# Computed density of states near the Fermi level and formation energy across crystals that contain molybdenum

The following values of density of states near the Fermi level and formation energy were calculated for 11 crystals that contain molybdenum with PBE, using GPAW.

\begin{tabular}{lrr}
\hline
crystal & DOS within 0.2 eV of the Fermi level (states/eV per atom) & formation energy (eV/atom) \\
\hline
Ti2VMoN4 (Cm) & 0.480 & -1.15 \\
MoTeSe6 (P4/mmm) & 0.716 & 0.44 \\
HfW2MoN4 (P3m1) & 0.354 & -0.50 \\
TiCu2Mo (P-6m2) & 0.972 & 0.22 \\
Ti2Mo2CN3 (Pmm2) & 0.568 & -0.83 \\
Zr4Mo2BN (P-3m1) & 0.881 & -0.31 \\
ZrMoTe8 (P422) & 0.323 & -0.35 \\
Ta2Mo (I4/mmm) & 0.961 & -0.14 \\
TaNbMoP3 (R3) & 0.421 & -0.88 \\
Nb3AlPtMo3 (R3) & 1.234 & -0.26 \\
MoSnO4F2 (Pmmm) & 0.239 & -1.82 \\
\hline
\end{tabular}

MoTeSe6 shows the highest formation energy, 0.44 eV/atom, while MoSnO4F2 shows the lowest formation energy, -1.82 eV/atom. As a rule, though with exceptions, the crystals with a higher formation energy also have a higher density of states near the Fermi level. MoTeSe6 and Nb3AlPtMo3 run against this tendency: MoTeSe6 has the higher formation energy (0.44 eV/atom against -0.26 eV/atom), yet its density of states near the Fermi level is lower (0.716 states/eV per atom against 1.234 states/eV per atom). The tendency also fails for ZrMoTe8 relative to Ti2VMoN4. With a higher formation energy of -0.35 eV/atom compared with -1.15 eV/atom, ZrMoTe8 nevertheless shows a lower density of states near the Fermi level, 0.323 states/eV per atom against 0.480 states/eV per atom.

The results do not indicate which of these crystals can actually be made. Some of them have so far only been proposed on paper.